Density and minimum direct gap of crystals of space group P4/mmm that contain oxygen: calculated values

The following table holds the density and minimum direct gap of 10 crystals of space group P4/mmm that contain oxygen. The values come from calculations in CP2K with LDA. The mean atomic mass is taken from the formula, not calculated.

```
crystal    density (g/cm³)  minimum direct gap (eV)  mean atomic mass (u)
TiPb3O6               9.80                     0.84                 76.55
TiSn3O6               6.77                     1.15                 50.00
LaTi2CuO6             5.87                     1.32                 39.42
YBi2ClO4              7.86                     1.34                 75.79
TiGe3O6               5.68                     1.77                 36.18
KLaTi2O6              5.34                     1.99                 36.97
CaZr2PbO6             6.41                     2.80                 52.57
LaYGa2O6              6.97                     2.91                 46.33
Mg3ZnO4               4.51                     3.61                 25.29
Ca3MgO4               3.49                     3.64                 26.07
```

Of all entries, TiPb3O6 has the highest density (9.80 g/cm³) and Ca3MgO4 the lowest density (3.49 g/cm³). In most cases, a higher density goes with a higher mean atomic mass. The tendency does not hold for LaYGa2O6 compared with CaZr2PbO6. Although the density of LaYGa2O6 is higher, at 6.97 g/cm³ against 6.41 g/cm³, its mean atomic mass of 46.33 u is lower than the 52.57 u of CaZr2PbO6. Although the atoms of CaZr2PbO6 are heavier than those of LaYGa2O6, CaZr2PbO6 is the less dense crystal. The reason is the volume per atom, 13.6 Å³ for CaZr2PbO6 and 11.0 Å³ for LaYGa2O6. Density is mean atomic mass divided by this volume. Along TiGe3O6 5.68 g/cm³, TiSn3O6 6.77 g/cm³, TiPb3O6 9.80 g/cm³, only one element changes, each time to the next heavier member of its group, and the density grows with every step.